**Results on mean nearest-neighbour distance, density and formation energy for crystals that contain barium**

For 9 crystals that contain barium, the mean nearest-neighbour distance, density and formation energy have been calculated with SevenNet-l3i5+D3(BJ), using SevenNet. The results are collected in the table below. The mean atomic mass is included for reference. It is obtained from the formula and does not depend on the calculations.

```
crystal	mean nearest-neighbour distance (Å)	density (g/cm³)	formation energy (eV/atom)	mean atomic mass (u)
BaSrSO (R3m)	2.796	4.744	-2.4135	68
BaTiSnPbO6 (P4_2/mmc)	2.167	7.546	-2.3326	61
BaSrCl2F2 (Imma)	2.739	4.248	-3.4154	56
Ba2HfTiO6 (Pmm2)	2.150	7.133	-3.3238	60
BaZrAl2O6 (R32)	2.001	5.774	-2.9372	38
BaSrIClF2 (Pm)	2.787	4.680	-3.2467	71
Ba2TiSnO6 (Amm2)	2.137	6.455	-2.7571	54
Ba2TiSnO6 (Pmm2)	2.147	6.492	-2.7541	54
Ba3Sr2Ta2Nb2O15 (P3m1)	2.094	6.705	-3.0035	57
```

In general, the higher the mean atomic mass, the larger the mean nearest-neighbour distance, with some exceptions. Ba2HfTiO6 and BaSrCl2F2 form an exception: the higher mean atomic mass belongs to Ba2HfTiO6 (60 u, compared with 56 u), whereas its mean nearest-neighbour distance (2.150 Å) is smaller than that of BaSrCl2F2 (2.739 Å). Another exception concerns Ba3Sr2Ta2Nb2O15 and Ba2TiSnO6 (Pmm2). With a mean atomic mass of 57 u, Ba3Sr2Ta2Nb2O15 exceeds Ba2TiSnO6 (Pmm2) (54 u) in this respect, but its mean nearest-neighbour distance (2.094 Å) is smaller than that of Ba2TiSnO6 (Pmm2) (2.147 Å). Calculations of this type do not indicate whether each of these crystals can be synthesised. Some are known only on paper.